We calculated the density of states near the Fermi level and substitution energy of 11 nickel-doped crystals with LDA in VASP. The table reports the results.

| crystal | crystal structure | defect | DOS within 0.4 eV of the Fermi level (states/eV per atom) | substitution energy (eV) |
|---|---|---|---|---|
| Al2Cu | I4/mcm | Ni-doped, cell of 24 atoms | 0.356 | -0.97 |
| Ga2Cu | P4/mmm | Ni-doped, cell of 24 atoms | 0.261 | -0.84 |
| ZnBe4Pd | F-43m | Ni-doped, cell of 24 atoms | 0.168 | -0.55 |
| Co3Pd | Pmm2 | Ni-doped, cell of 32 atoms | 1.002 | -0.30 |
| TiNbCo4 | F-43m | Ni-doped, cell of 24 atoms | 1.388 | 0.05 |
| Fe7Co | Im-3m | Ni-doped, cell of 32 atoms | 1.128 | 0.22 |
| Ta2Si | I4/mcm | Ni-doped, cell of 24 atoms | 0.575 | 0.34 |
| LiAg7 | Fm-3m | Ni-doped, cell of 32 atoms | 0.314 | 0.60 |
| PtSn2 | fluorite | Ni-doped, cell of 24 atoms | 0.363 | 0.85 |
| Mg2PtSi | P6_3/mmc | Ni-doped, cell of 32 atoms | 0.237 | 1.40 |
| LiHg3 | P6_3/mmc | Ni-doped, cell of 24 atoms | 0.311 | 2.03 |

Among these crystals, Ni-doped LiHg3 reaches the highest substitution energy. The crystal with the lowest substitution energy is Ni-doped Al2Cu. The density of states near the Fermi level does not follow the substitution energy in any evident way. The defect energies are for neutral defects. They assume that atoms are exchanged with the pure elements.